For 10 films with (11-20) faces, this entry gives minimum direct gap, electron affinity and ionisation energy as obtained from PBE calculations in VASP 6.6.1. Relaxed structures served as input, obtained beforehand with LDA.

| crystal | crystal structure | film | minimum direct gap (eV) | electron affinity (eV) | ionisation energy (eV) |
|---|---|---|---|---|---|
| Ge2SnTe2Se(11-20) | P3m1 | 4.1 Å | 0.76 | 3.87 | 4.5 |
| Al2CO(11-20) | P-6m2 | 6.9 Å | 2.57 | 2.84 | 5.2 |
| MgGeO3(11-20) | R-3 | 9.8 Å | 2.79 | 4.12 | 6.9 |
| MgSnTeS(11-20) | R3m | 14.2 Å | 1.18 | 3.51 | 4.5 |
| YScAlN3(11-20) | P3m1 | 6.3 Å | 1.41 | 1.92 | 3.3 |
| SiGe2C(11-20) | R3m | 3.5 Å | 0.97 | 4.13 | 4.8 |
| AlGaSbAs(11-20) | P3m1 | 8.3 Å | 1.40 | 3.96 | 5.0 |
| NaNbO3(11-20) | R3c | 10.8 Å | 2.68 | 3.86 | 6.5 |
| CdHgSeS(11-20) | P3m1 | 6.3 Å | 1.57 | 4.12 | 5.7 |
| GaInSb2(11-20) | R3m | 8.9 Å | 0.98 | 3.86 | 4.5 |

In this set the minimum direct gap is largest for MgGeO3(11-20) (2.79 eV) and smallest for Ge2SnTe2Se(11-20) (0.76 eV). A larger minimum direct gap goes, on the whole, with a higher ionisation energy. Against the trend, YScAlN3(11-20) combines a larger minimum direct gap than SiGe2C(11-20) (1.41 eV versus 0.97 eV) with a lower ionisation energy (3.3 eV versus 4.8 eV). Split by whether they contain oxygen, the crystals give mean minimum direct gaps of 2.68 eV for the 3 that do and 1.18 eV for the others. YScAlN3(11-20) and AlGaSbAs(11-20) have nearly the same minimum direct gap, 1.41 eV and 1.40 eV, but clearly different ionisation energies, 3.3 eV and 5.0 eV.